A table of crystals that contain indium with transverse speed of sound and elastic constant C33

The table below has 14 crystals that contain indium in it. The columns are transverse speed of sound and elastic constant C33. None of it is measured. It all comes from MACE-MPA-0 runs in MACE.

| crystal | transverse speed of sound (km/s) | C33 (GPa) |
|---|---|---|
| InCuO2 (R-3m) | 2.3 | 280 |
| AlInCdO4 (R3m) | 2.7 | 273 |
| ScInO3 (R32) | 3.5 | 226 |
| InBP2 (R3m) | 2.3 | 180 |
| GaInBi2O6 (R3) | 2.3 | 147 |
| In4SbAsN2 (P3m1) | 1.4 | 97 |
| Ga2InSb3 (R3) | 2.1 | 91 |
| ScGaInAs3 (I4mm) | 2.4 | 87 |
| Ga2In3Sb4As (R3m) | 1.9 | 83 |
| AlGaIn2As4 (P-42m) | 2.3 | 82 |
| GaInBiP (P3m1) | 1.4 | 73 |
| InCoSn2 (P-6m2) | 1.7 | 73 |
| Mg2InAgS4 (I-42m) | 2.1 | 66 |
| In3Ag2 (P-3m1) | 0.8 | 55 |

The elastic constant C33 runs from 55 GPa for In3Ag2 up to 280 GPa for InCuO2. Put the transverse speed of sound next to the elastic constant C33. Mostly, when one goes up, so does the other. But look at AlGaIn2As4 and In4SbAsN2. AlGaIn2As4 has the higher transverse speed of sound, 2.3 km/s against 1.4 km/s. Yet its elastic constant C33 is lower: 82 GPa against 97 GPa. Split the table. The 4 crystals that contain oxygen have a mean elastic constant C33 of 232 GPa. The others have 89 GPa.